**Table of films that contain lead: electron affinity, mean nearest-neighbour distance, minimum direct gap and surface energy**

With PBE in Quantum ESPRESSO, the electron affinity, mean nearest-neighbour distance, minimum direct gap and surface energy were calculated for 10 films that contain lead. The results are listed in the table.

| crystal | crystal structure | film | electron affinity (eV) | mean nearest-neighbour distance (Å) | minimum direct gap (eV) | surface energy (J/m²) |
|---|---|---|---|---|---|---|
| Ca2PbF6(10-10) | P-3m1 | 13.9 Å | 1.942 | 2.33 | 4.913 | 0.513 |
| PbF2(001) | Pnma | 3.9 Å | 2.412 | 2.32 | 4.466 | 0.159 |
| PbSbAsO6(11-20) | P312 | 7.8 Å | 4.750 | 1.92 | 2.452 | 0.738 |
| PbS(110) | rock salt | 8.5 Å | 3.270 | 2.76 | 1.472 | 0.259 |
| Pb2TeSe(11-20) | R-3m | 4.5 Å | 3.465 | 2.91 | 1.392 | 0.172 |
| Pb2TeS(11-20) | R-3m | 8.9 Å | 3.527 | 2.84 | 1.297 | 0.215 |
| PbSnS2(110) | Pmc2_1 | 14.8 Å | 3.538 | 2.66 | 1.245 | 0.197 |
| PbSe(110) | rock salt | 13.2 Å | 3.720 | 2.90 | 0.978 | 0.287 |
| Pb5SeS4(100) | C2/m | 6.2 Å | 3.942 | 2.74 | 0.807 | 0.412 |
| Pb3TeSe2(010) | C2/m | 13.4 Å | 3.988 | 2.95 | 0.759 | 0.251 |

Of all entries, the minimum direct gap of Ca2PbF6(10-10) is largest (4.913 eV). That of Pb3TeSe2(010) is smallest (0.759 eV). A tendency is seen between mean nearest-neighbour distance and minimum direct gap. Where the mean nearest-neighbour distance is larger, the minimum direct gap is mostly smaller. Pb2TeSe(11-20) is an exception. Its mean nearest-neighbour distance is larger than that of Pb5SeS4(100) (2.91 Å against 2.74 Å). Yet its minimum direct gap, 1.392 eV, is larger than that of Pb5SeS4(100), 0.807 eV.